# Minimum direct gap and effective electron mass across a set of crystals of four elements

The table gives calculated values of the minimum direct gap and effective electron mass for 13 crystals of four elements. The calculations were done in GPAW with PBE. For the relaxation of the crystal structures, PBEsol was used, a different method from the one behind these values. It should be said that the mean atomic mass is taken from the formula and not from the calculations.

\begin{tabular}{lrrr}
\hline
crystal & minimum direct gap (eV) & mean atomic mass (u) & electron mass (mₑ) \\
\hline
ScHf2TaO8 (I-4) & 4.02 & 59 & 1.8 \\
V2AgHO6 (R3) & 1.07 & 31 & 1.7 \\
K6InAuS4 (R-3) & 0.87 & 56 & 1.6 \\
BaHf2SnO6 (Pmm2) & 3.25 & 71 & 0.9 \\
ScInCu2O4 (P2/m) & 1.43 & 44 & 0.6 \\
Li2NbBiO6 (R3) & 1.73 & 41 & 0.6 \\
Ta2CuAgO6 (R32) & 0.81 & 63 & 0.6 \\
NaLaTi2O6 (P4/mmm) & 2.22 & 35 & 0.6 \\
Ba3HfAl2O8 (Cm) & 3.14 & 55 & 0.5 \\
Y2SiGeO7 (C2/m) & 4.59 & 36 & 0.5 \\
AlGaIn2O6 (Imm2) & 2.21 & 42 & 0.4 \\
ZnBe3SeO3 (Pm) & 0.43 & 27 & 0.4 \\
CsNaPb2Br6 (P4/mmm) & 1.52 & 105 & 0.2 \\
\hline
\end{tabular}

No clear tendency links the effective electron mass to the mean atomic mass in these results. Among these crystals, the effective electron mass is largest for ScHf2TaO8 (1.8 mₑ) and smallest for CsNaPb2Br6 (0.2 mₑ).